Maximum zone-centre phonon frequency without LO shift, refractive index and density of crystals that contain calcium

The table below lists the maximum zone-centre phonon frequency without LO shift, refractive index and density of 15 crystals that contain calcium. All values were calculated with PBE in VASP.

| crystal | structure | max. phonon at Γ, no LO shift (cm⁻¹) | long-wavelength refractive index | density (g/cm³) |
|---|---|---|---|---|
| CaS | zinc blende | 254 | 1.90 | 1.9 |
| KCaF3 | cubic perovskite | 402 | 1.42 | 2.5 |
| CaClF | P6_3/mmc | 326 | 1.71 | 2.8 |
| CaSnF6 | R-3 | 583 | 1.39 | 3.1 |
| CaMgF4 | P4/mmm | 426 | 1.49 | 3.2 |
| Ca2PI | R-3m | 244 | 2.43 | 3.3 |
| CsCaBr3 | cubic perovskite | 182 | 1.72 | 3.6 |
| CaZn6CdS8 | P-42m | 339 | 2.39 | 3.8 |
| BaCaSO | R3m | 313 | 2.18 | 4.1 |
| CaZrO3 | cubic perovskite | 582 | 2.15 | 4.2 |
| Ca2ZrHfO6 | R3m | 832 | 2.07 | 5.2 |
| CaTi2PbO6 | I4mm | 800 | 2.35 | 5.4 |
| Ba3CaNb2O9 | P-3m1 | 790 | 2.18 | 5.8 |
| CaBi2O4 | spinel | 487 | 2.34 | 6.9 |
| CaBi2O4 | Imma | 504 | 2.47 | 7.1 |

Looking at the refractive index, the two ends of the range are CaBi2O4 (Imma) with 2.47 and CaSnF6 with 1.39. Crystals with a higher refractive index mostly have a higher density as well, although this is a tendency and not a strict rule. An exception is Ca2PI: its refractive index is higher than that of Ca2ZrHfO6 (2.43 against 2.07), yet its density is lower (3.3 g/cm³ against 5.2 g/cm³). With 2.43 and 2.47, Ca2PI and CaBi2O4 (Imma) are very close in refractive index. Their density, however, is 3.3 g/cm³ for Ca2PI and 7.1 g/cm³ for CaBi2O4 (Imma). A mean refractive index of 1.50 is found for the 4 crystals that contain fluorine, while the other crystals have a mean of 2.20.